Calculated maximum zone-centre phonon frequency without LO shift, volume per atom and longitudinal speed of sound for crystals that contain iron

The table lists 9 crystals that contain iron with their maximum zone-centre phonon frequency without LO shift, volume per atom and longitudinal speed of sound. All values were calculated with SevenNet-l3i5 in SevenNet.

| crystal | structure | max. phonon at Γ, no LO shift (cm⁻¹) | volume per atom (Å³) | longitudinal speed of sound (km/s) |
|---|---|---|---|---|
| Fe2Pd3Pt3 | P4mm | 214 | 14.881 | 4.7 |
| FeNi2Pt | Pmmm | 221 | 12.352 | 4.7 |
| Mn3FeAs4 | Pm | 257 | 14.115 | 4.8 |
| Mn2FeSn | Ama2 | 261 | 13.984 | 5.0 |
| Fe2Ni | I4/mmm | 233 | 11.566 | 5.5 |
| AlInFe2Co4 | P4/nmm | 325 | 12.477 | 5.8 |
| Fe3NiB4 | Imm2 | 762 | 8.021 | 6.2 |
| FeRuS4 | P2/m | 433 | 14.477 | 6.6 |
| FeCoB2 | P2_1/m | 611 | 7.885 | 7.3 |

Crystals with a higher maximum zone-centre phonon frequency without LO shift tend to have a higher longitudinal speed of sound as well. The rule is not strict. Not every pair follows this. Mn3FeAs4 has a maximum zone-centre phonon frequency without LO shift of 257 cm⁻¹, and Fe2Ni one of 233 cm⁻¹. The longitudinal speed of sound of Mn3FeAs4 is lower, however, at 4.8 km/s compared with 5.5 km/s.